**Calculated formation energy, volume per atom and density of crystals of space group Pmm2 that contain platinum**

Listed below are 14 crystals of space group Pmm2 that contain platinum together with their formation energy, volume per atom and density, as calculated in SevenNet at the SevenNet-0 level. Unlike the other columns, the mean atomic mass is fixed by the formula and was not computed.

| crystal | formation energy (eV/atom) | volume per atom (Å³) | mean atomic mass (u) | density (g/cm³) |
|---|---|---|---|---|
| Ni2PdPt | -0.0438 | 13.2 | 104.72 | 13.129 |
| Ni7PtSi4 | -0.5491 | 11.6 | 59.86 | 8.595 |
| Pd7PtSi4 | -0.6237 | 14.6 | 87.70 | 9.945 |
| PdPtTeSe | -0.3131 | 24.4 | 127.02 | 8.628 |
| FeNi2Pt | -0.0608 | 12.3 | 92.08 | 12.479 |
| MnCoNiPt | -0.0744 | 12.2 | 91.91 | 12.462 |
| AgAuPt2 | -0.0075 | 16.7 | 173.75 | 17.299 |
| PtRhMo2 | -0.3639 | 15.2 | 122.47 | 13.371 |
| CrFePdPt | -0.1679 | 13.7 | 102.34 | 12.400 |
| Al8Co3Cu3Pt2 | -0.5791 | 13.1 | 60.84 | 7.722 |
| Fe2Ni2PdPt3 | -0.0870 | 13.6 | 115.09 | 14.078 |
| Fe2CoPt3Rh2 | -0.1183 | 13.8 | 120.21 | 14.485 |
| PtIrWMo | -0.3979 | 15.4 | 166.77 | 17.991 |
| MnFe3CoNiPt2 | -0.0669 | 12.5 | 91.28 | 12.164 |

As a general trend, a crystal with a larger volume per atom tends to have a higher mean atomic mass too. One case running against this is Pd7PtSi4, whose volume per atom (14.6 Å³) exceeds that of Ni2PdPt (13.2 Å³) while its mean atomic mass (87.70 u) is lower than that of Ni2PdPt (104.72 u). Compare also Al8Co3Cu3Pt2 with MnCoNiPt. Of the two, Al8Co3Cu3Pt2 has the larger volume per atom, 13.1 Å³ as opposed to 12.2 Å³, and yet the lower mean atomic mass, 60.84 u as opposed to 91.91 u. Averaged over the 6 crystals that contain nickel, the volume per atom is 12.6 Å³. For the remaining crystals it is 15.9 Å³.